For 12 crystals of space group P4mm, we calculated the volume per atom, formation energy and net spin moment per atom. The calculations used PBEsol and were carried out in VASP.

| crystal | volume per atom (Å³) | formation energy (eV/atom) | net moment per atom (μB) |
|---|---|---|---|
| Mg2Fe3Co3C2 | 10.57 | -0.0698 | 0.5 |
| ZnFeNiPb | 15.06 | 0.2777 | 0.7 |
| MnFe2Pd5Pt2 | 14.03 | -0.0619 | 1.2 |
| Mn2Cu2BiAs | 16.23 | 0.2377 | 1.3 |
| MnZn2Al2Ni3 | 11.90 | -0.3723 | 0.3 |
| BaYMnCuO5 | 12.39 | -2.3167 | 0.4 |
| CoNi3Pt4 | 12.90 | -0.0370 | 0.6 |
| AlCoCu2 | 11.50 | -0.1558 | 0.1 |
| Mn3Ru3Sn2 | 14.41 | 0.1752 | 1.0 |
| CoCuAg2 | 13.82 | 0.2342 | 0.4 |
| Fe3PdPt | 12.89 | -0.0676 | 1.8 |
| Nb5Co11 | 12.09 | -0.1208 | 0.2 |

- Look down the table, and a pattern appears. A higher formation energy generally goes with a larger volume per atom.
- Mg2Fe3Co3C2 and BaYMnCuO5 break the pattern. The formation energy of Mg2Fe3Co3C2, -0.0698 eV/atom, is higher than the -2.3167 eV/atom of BaYMnCuO5. Even so, its volume per atom is smaller: 10.57 Å³ against 12.39 Å³.
- Split the table in two. The 5 crystals that contain cobalt average 12.18 Å³ in volume per atom, and the remaining ones average 13.84 Å³.